**Drude plasma energy and phonon-limited resistivity at 300 K for a set of crystals of space group P4/nmm**

For 12 crystals of space group P4/nmm, the Drude plasma energy and phonon-limited resistivity at 300 K were calculated with r2SCAN, using the unnamed plane-wave code, and the results are collected in the following table. Unlike the other columns, the mean atomic mass is obtained from the formula alone and was not calculated.

| crystal | Drude plasma energy (eV) | mean atomic mass (u) | resistivity from phonons at 300 K (μΩ cm) |
|---|---|---|---|
| IrRu | 9.648 | 146.64 | 8 |
| TaMo | 7.452 | 138.45 | 6 |
| ScHfSn | 2.793 | 114.05 | 39 |
| TaSiSb | 2.473 | 110.27 | 29 |
| TiCuW | 4.430 | 98.42 | 14 |
| TaSiAs | 2.735 | 94.65 | 42 |
| Cu2Sn | 8.245 | 81.93 | 6 |
| InCu2 | 9.409 | 80.64 | 5 |
| NiPdGe | 3.401 | 79.25 | 12 |
| TiNbCu | 5.231 | 68.11 | 27 |
| TiVSi | 3.956 | 42.30 | 30 |
| ScTiSi | 2.652 | 40.30 | 44 |

- The highest Drude plasma energy in the table is found for IrRu, at 9.648 eV, and the lowest Drude plasma energy for TaSiSb, at 2.473 eV.
- A tendency can be seen in the table: where the phonon-limited resistivity at 300 K is higher, the Drude plasma energy is usually lower.
- Exceptions do occur. For ScHfSn, a phonon-limited resistivity at 300 K of 39 μΩ cm is found together with a Drude plasma energy of 2.793 eV, and for TaSiSb, a phonon-limited resistivity at 300 K of 29 μΩ cm together with a Drude plasma energy of 2.473 eV. Thus ScHfSn has the higher phonon-limited resistivity at 300 K, but its Drude plasma energy is higher.
- For the 4 crystals that contain silicon, the Drude plasma energy averages 2.954 eV. The remaining crystals average 6.326 eV.